The table lists the minimum direct gap, electron affinity and ionisation energy of 7 films that contain barium. All values were calculated with LDA in GPAW. All structures had been relaxed with r2SCAN first. That is a different method from the one used here.

\begin{tabular}{lrrrrr}
\hline
crystal & crystal structure & film & minimum direct gap (eV) & electron affinity (eV) & ionisation energy (eV) \\
\hline
BaO(001) & rock salt & 11.0 Å & 2.3 & 1.28 & 3.417 \\
BaSrO2(11-20) & P-6m2 & 9.1 Å & 1.0 & 1.44 & 2.460 \\
BaTeO3(001) & P2\_1/m & 6.8 Å & 3.8 & 1.71 & 5.367 \\
Ba2TlPCl2(11-20) & P-6m2 & 8.9 Å & 0.4 & 2.73 & 3.146 \\
BaWO4(001) & I4\_1/a & 12.5 Å & 4.3 & 2.81 & 7.118 \\
BaCdAsF(100) & P4/nmm & 8.8 Å & 0.8 & 2.89 & 3.707 \\
BaAg2SnS4(010) & I222 & 3.6 Å & 2.0 & 4.11 & 6.033 \\
\hline
\end{tabular}

The largest value of the ionisation energy is 7.118 eV, for BaWO4(001). The smallest is 2.460 eV, for BaSrO2(11-20). Crystals with a higher ionisation energy mostly have a larger minimum direct gap. Ba2TlPCl2(11-20) is an exception. Its ionisation energy is higher than that of BaSrO2(11-20) (3.146 eV against 2.460 eV). But its minimum direct gap is smaller: 0.4 eV against 1.0 eV.